Effective hole mass, volume per atom, formation energy and minimum direct gap across a set of crystals that contain sulfur

In this section we turn to 13 crystals that contain sulfur, whose effective hole mass, volume per atom, formation energy and minimum direct gap were calculated with MS2 using GPAW and are set out in the table below.

```json
[
  {"crystal": "Al4SeC2S", "structure": "I-4", "hole mass (mₑ)": 0.467, "volume per atom (Å³)": 15.81, "formation energy (eV/atom)": -0.596, "minimum direct gap (eV)": 1.77},
  {"crystal": "Ga2CS", "structure": "R3m", "hole mass (mₑ)": 0.280, "volume per atom (Å³)": 16.39, "formation energy (eV/atom)": -0.023, "minimum direct gap (eV)": 1.40},
  {"crystal": "Ga4SeC2S", "structure": "I-4", "hole mass (mₑ)": 0.285, "volume per atom (Å³)": 16.77, "formation energy (eV/atom)": -0.079, "minimum direct gap (eV)": 1.67},
  {"crystal": "Li2ScAsS4", "structure": "C2/m", "hole mass (mₑ)": 0.715, "volume per atom (Å³)": 17.75, "formation energy (eV/atom)": -1.294, "minimum direct gap (eV)": 2.12},
  {"crystal": "Li2YScS4", "structure": "C2/m", "hole mass (mₑ)": 0.839, "volume per atom (Å³)": 19.01, "formation energy (eV/atom)": -2.002, "minimum direct gap (eV)": 2.33},
  {"crystal": "GaCuS2", "structure": "P6_3/mmc", "hole mass (mₑ)": 0.652, "volume per atom (Å³)": 19.31, "formation energy (eV/atom)": -0.374, "minimum direct gap (eV)": 0.93},
  {"crystal": "Li2ScBiS4", "structure": "C2/m", "hole mass (mₑ)": 0.677, "volume per atom (Å³)": 19.58, "formation energy (eV/atom)": -1.373, "minimum direct gap (eV)": 2.09},
  {"crystal": "In4SeC2S", "structure": "I-4", "hole mass (mₑ)": 0.153, "volume per atom (Å³)": 21.22, "formation energy (eV/atom)": 0.168, "minimum direct gap (eV)": 0.63},
  {"crystal": "AlGaAg2S4", "structure": "I-4", "hole mass (mₑ)": 0.795, "volume per atom (Å³)": 21.49, "formation energy (eV/atom)": -0.653, "minimum direct gap (eV)": 1.80},
  {"crystal": "Zn4TeSeS2", "structure": "Cm", "hole mass (mₑ)": 0.344, "volume per atom (Å³)": 22.30, "formation energy (eV/atom)": -0.623, "minimum direct gap (eV)": 1.28},
  {"crystal": "ZnCdSeS", "structure": "R3m", "hole mass (mₑ)": 0.298, "volume per atom (Å³)": 23.88, "formation energy (eV/atom)": -0.659, "minimum direct gap (eV)": 1.48},
  {"crystal": "CsCu3S2", "structure": "P-3m1", "hole mass (mₑ)": 0.621, "volume per atom (Å³)": 27.18, "formation energy (eV/atom)": -0.491, "minimum direct gap (eV)": 1.64},
  {"crystal": "Cd4TeSeS2", "structure": "Cm", "hole mass (mₑ)": 0.302, "volume per atom (Å³)": 28.13, "formation energy (eV/atom)": -0.545, "minimum direct gap (eV)": 0.78}
]
```

The formation energy broadly moves against the effective hole mass, so that crystals whose effective hole mass is larger tend to have a formation energy that is lower. The tendency does not hold everywhere. Compared with ZnCdSeS, GaCuS2 has the larger effective hole mass (0.652 mₑ against 0.298 mₑ) but a formation energy that is higher, -0.374 eV/atom against -0.659 eV/atom.